**Films that contain zirconium: surface energy and mean nearest-neighbour distance**

All entries are calculated values: the surface energy and mean nearest-neighbour distance of 8 films that contain zirconium, computed with MACE-MPA-0 using MACE.

| crystal | crystal structure | film | surface energy (J/m²) | mean nearest-neighbour distance (Å) |
|---|---|---|---|---|
| ZrO2(110) | P2_1/c | 3.6 Å | 0.94 | 2.03 |
| Sr2ZrHfO6(001) | P2_1/c | 8.8 Å | 1.18 | 2.13 |
| LuZrHf2(11-20) | P-6m2 | 8.1 Å | 1.44 | 3.07 |
| Zr2NiPt(010) | P2_1/m | 6.3 Å | 1.70 | 2.64 |
| ZrCuSi2(100) | P4/nmm | 7.4 Å | 1.80 | 2.46 |
| ZrHfCo4Si4(010) | C2/m | 5.5 Å | 2.39 | 2.34 |
| ZrVC2(11-20) | R-3m | 9.3 Å | 2.49 | 2.07 |
| ZrTi2N3(001) | Immm | 13.9 Å | 2.69 | 2.12 |

The surface energy ranges from 0.94 J/m² for ZrO2(110) to 2.69 J/m² for ZrTi2N3(001). Mean nearest-neighbour distance and surface energy do not appear to be related in any clear way here. A similar mean nearest-neighbour distance does not imply a similar surface energy: ZrO2(110) and ZrVC2(11-20) agree closely in mean nearest-neighbour distance (2.03 Å and 2.07 Å), yet their surface energies are 0.94 J/m² and 2.49 J/m².